Scope: 8 nitrogen-doped crystals. Quantities: substitution energy and density of states near the Fermi level. All were calculated with PBEsol in GPAW 26.7.0.

```
crystal      crystal structure                     defect  substitution energy (eV)  DOS within 0.4 eV of the Fermi level (states/eV per atom)
Ge                     diamond  N-doped, cell of 32 atoms                     1.922                                                        0.1
SnGeSiC                    R3m  N-doped, cell of 28 atoms                    -0.708                                                        0.1
Si3Ge2Sn2C3               P3m1  N-doped, cell of 30 atoms                    -0.611                                                        0.1
Ge3Sn2C                   P3m1  N-doped, cell of 24 atoms                    -0.990                                                        0.2
Si2GeC                    P3m1  N-doped, cell of 36 atoms                    -0.268                                                        0.2
WSiC2                     P3m1  N-doped, cell of 36 atoms                    -1.504                                                        0.3
Ti4AlInC2                P-6m2  N-doped, cell of 32 atoms                    -2.176                                                        0.4
Hf2HC                     R-3m  N-doped, cell of 28 atoms                    -1.780                                                        0.4
```

The substitution energy of N-doped Ge is the highest in the set (1.922 eV). The substitution energy of N-doped Ti4AlInC2 is the lowest (-2.176 eV). The trend is negative. Crystals whose density of states near the Fermi level is higher usually show a lower substitution energy. An exception: N-doped Si2GeC has a higher density of states near the Fermi level than N-doped SnGeSiC (0.2 states/eV per atom, 0.1 states/eV per atom), but a higher substitution energy (-0.268 eV, -0.708 eV). Grouped by whether they contain germanium: mean substitution energy is -0.131 eV for the 5 that do and -1.820 eV for those that do not. The defect energies assume neutral defects. Atoms added or removed come from or go to the pure elements.